For 13 crystals that contain gallium we calculated the band gaps with PBEsol in FLEUR, and the table collects those values. The structures weren't relaxed again. They had been relaxed with r2SCAN before. The mean atomic mass is set by the formula alone, and the calculations don't enter into it.

| crystal | band gap (eV) | mean atomic mass (u) |
|---|---|---|
| LiGaO2 (I4_1/amd) | 3.36 | 27.17 |
| Al2GaP3 (P3m1) | 1.43 | 36.10 |
| GaP (R-3m) | 0.69 | 50.35 |
| AlGaIn2AsP3 (Amm2) | 0.68 | 61.77 |
| Al3GaSbAs3 (R3m) | 0.53 | 62.15 |
| YSc4GaN6 (P2/m) | 0.24 | 35.21 |
| AlGaIn2As4 (P-42m) | 0.20 | 78.25 |
| TaGaO2 (R-3m) | 0.00 | 70.67 |
| CaLiGa (P-6m2) | 0.00 | 38.91 |
| GaSb (zinc blende) | 0.00 | 95.74 |
| Ga5InAs6 (P3m1) | 0.00 | 76.08 |
| LaGa2Pt3 (P6/mmm) | 0.00 | 143.93 |
| Ga3In2Sb5 (R3m) | 0.00 | 104.76 |

There's a tendency here in the other direction. Where the mean atomic mass is higher, the band gap is usually smaller. Against the trend, AlGaIn2As4 has a higher mean atomic mass than CaLiGa, 78.25 u against 38.91 u, and a band gap that is larger, 0.20 eV against 0.00 eV.